For this part of the report, 14 crystals that contain calcium were calculated with rigid-ion Morse in LAMMPS 22 Jul 2025, and their density and mean nearest-neighbour distance are given in the table. The mean atomic mass in the table was not a result of the calculations but followed directly from the formula of each crystal.

```json
[
  {"crystal": "BaCaZr2O6", "structure": "Pm", "mean atomic mass (u)": 45.59, "density (g/cm³)": 5.23, "mean nearest-neighbour distance (Å)": 2.2158},
  {"crystal": "SrCaO2", "structure": "Pnma", "mean atomic mass (u)": 39.92, "density (g/cm³)": 4.16, "mean nearest-neighbour distance (Å)": 2.3828},
  {"crystal": "CaZn3O4", "structure": "Pm", "mean atomic mass (u)": 37.53, "density (g/cm³)": 4.76, "mean nearest-neighbour distance (Å)": 1.9874},
  {"crystal": "CaZnO2", "structure": "Cmmm", "mean atomic mass (u)": 34.36, "density (g/cm³)": 3.69, "mean nearest-neighbour distance (Å)": 2.0424},
  {"crystal": "Ca2TiSnO6", "structure": "R3", "mean atomic mass (u)": 34.27, "density (g/cm³)": 4.43, "mean nearest-neighbour distance (Å)": 2.0385},
  {"crystal": "Ca2ZrO4", "structure": "I4/mmm", "mean atomic mass (u)": 33.63, "density (g/cm³)": 3.82, "mean nearest-neighbour distance (Å)": 2.1166},
  {"crystal": "Sr2CaTi3O9", "structure": "Cmmm", "mean atomic mass (u)": 33.53, "density (g/cm³)": 4.70, "mean nearest-neighbour distance (Å)": 2.1052},
  {"crystal": "CaMnO2", "structure": "Pmmn", "mean atomic mass (u)": 31.75, "density (g/cm³)": 4.27, "mean nearest-neighbour distance (Å)": 2.2552},
  {"crystal": "Ca2ZrTiO6", "structure": "P4/mcc", "mean atomic mass (u)": 31.52, "density (g/cm³)": 4.24, "mean nearest-neighbour distance (Å)": 2.0738},
  {"crystal": "Ca2GeO4", "structure": "I4/mmm", "mean atomic mass (u)": 30.97, "density (g/cm³)": 4.38, "mean nearest-neighbour distance (Å)": 2.0029},
  {"crystal": "CaTiO3", "structure": "Pnma", "mean atomic mass (u)": 27.19, "density (g/cm³)": 4.02, "mean nearest-neighbour distance (Å)": 2.0388},
  {"crystal": "CaTiO3", "structure": "Cmcm", "mean atomic mass (u)": 27.19, "density (g/cm³)": 4.01, "mean nearest-neighbour distance (Å)": 2.0436},
  {"crystal": "CaCoSi2O6", "structure": "C2/c", "mean atomic mass (u)": 25.12, "density (g/cm³)": 3.69, "mean nearest-neighbour distance (Å)": 1.7110},
  {"crystal": "CaMg3O4", "structure": "Pm-3m", "mean atomic mass (u)": 22.12, "density (g/cm³)": 3.37, "mean nearest-neighbour distance (Å)": 2.2173}
]
```

Across the table, the mean atomic mass did not follow the mean nearest-neighbour distance in any clear way. For BaCaZr2O6 and CaMg3O4, the mean nearest-neighbour distance was nearly equal, 2.2158 Å against 2.2173 Å, yet the mean atomic mass differed clearly, 45.59 u against 22.12 u. Of all the crystals in the table, SrCaO2 had the largest mean nearest-neighbour distance (2.3828 Å), and CaCoSi2O6 had the smallest mean nearest-neighbour distance (1.7110 Å).